For this exercise I calculated the densities of states near the Fermi level of 9 crystals of space group I4/mmm with LAK, running VASP, and collected the results in the table below. For the structures themselves I relied on a prior relaxation with r2SCAN. Only the mean atomic mass is not a calculated result here. The formula determines it.

```
crystal       DOS within 0.2 eV of the Fermi level (states/eV per atom)  mean atomic mass (u)
Ta3Nb2                                                            1.308                   146
La2P                                                              1.126                   103
Nb2W3                                                             0.504                   147
Nb4CN2                                                            0.429                    59
Sr2Ti2Bi2OF2                                                      0.417                    83
Sr2Ti2Sb2OF2                                                      0.411                    63
Hf2Ti3N5                                                          0.400                    57
Sr2Ti2As2OF2                                                      0.387                    53
Sr2Ti2P2OF2                                                       0.380                    43
```

Crystals with a higher mean atomic mass mostly have a higher density of states near the Fermi level as well. Compare Nb2W3 with Ta3Nb2: with mean atomic mass values of 147 u and 146 u, the mean atomic mass of Nb2W3 is higher. Its density of states near the Fermi level, however, is lower, at 0.504 states/eV per atom against 1.308 states/eV per atom.